This table collects calculated distance to the site's neighbours, substitution energy and change in volume per atom for 13 chlorine-doped crystals, obtained with MACE-MPA-0 as implemented in MACE.

```
crystal     crystal structure                      defect  mean distance to neighbours (Å)  substitution energy (eV)  change in volume (%)
SnO2                 P4_2/mnm  Cl-doped, cell of 24 atoms                           2.4731                       3.1                   5.7
BaSrRu2O6                Amm2  Cl-doped, cell of 30 atoms                           2.2544                       1.8                   3.2
Sr2RuO4                I4/mmm  Cl-doped, cell of 35 atoms                           2.4470                       1.5                   2.9
CuO                  wurtzite  Cl-doped, cell of 36 atoms                           2.3939                       0.4                   2.8
MgZn5O6                  P3m1  Cl-doped, cell of 48 atoms                           2.3490                       3.1                   2.6
Ta4NbC5                  R-3m  Cl-doped, cell of 40 atoms                           2.4818                       2.9                   2.1
Zr3O                     R-3c  Cl-doped, cell of 32 atoms                           2.4698                       4.6                   1.6
FeS2                     Pnnm  Cl-doped, cell of 24 atoms                           2.3533                       0.7                   1.2
In2FeS4                spinel  Cl-doped, cell of 28 atoms                           2.3481                      -0.7                   0.9
AlAgTe2                 I-42d  Cl-doped, cell of 32 atoms                           3.1583                      -0.3                   0.8
Mg4Se3S                 Pm-3m  Cl-doped, cell of 32 atoms                           2.8611                      -0.1                   0.6
GaAs                 wurtzite  Cl-doped, cell of 48 atoms                           2.7252                       0.1                   0.1
Mg6TeSe3S2               P3m1  Cl-doped, cell of 48 atoms                           2.8119                       0.0                  -0.5
```

The change in volume per atom ranges from -0.5 % for Cl-doped Mg6TeSe3S2 to 5.7 % for Cl-doped SnO2. Where the change in volume per atom is larger, the substitution energy is in most cases higher too.

Compared with Cl-doped Zr3O, Cl-doped BaSrRu2O6 has the larger change in volume per atom (3.2 % against 1.6 %), but its substitution energy, 1.8 eV, is lower than the 4.6 eV of Cl-doped Zr3O. A mean change in volume per atom of 3.1 % holds for the 6 crystals that contain oxygen, against 0.7 % for all others. For these neutral defects, the energies assume that atoms are exchanged with the pure elements.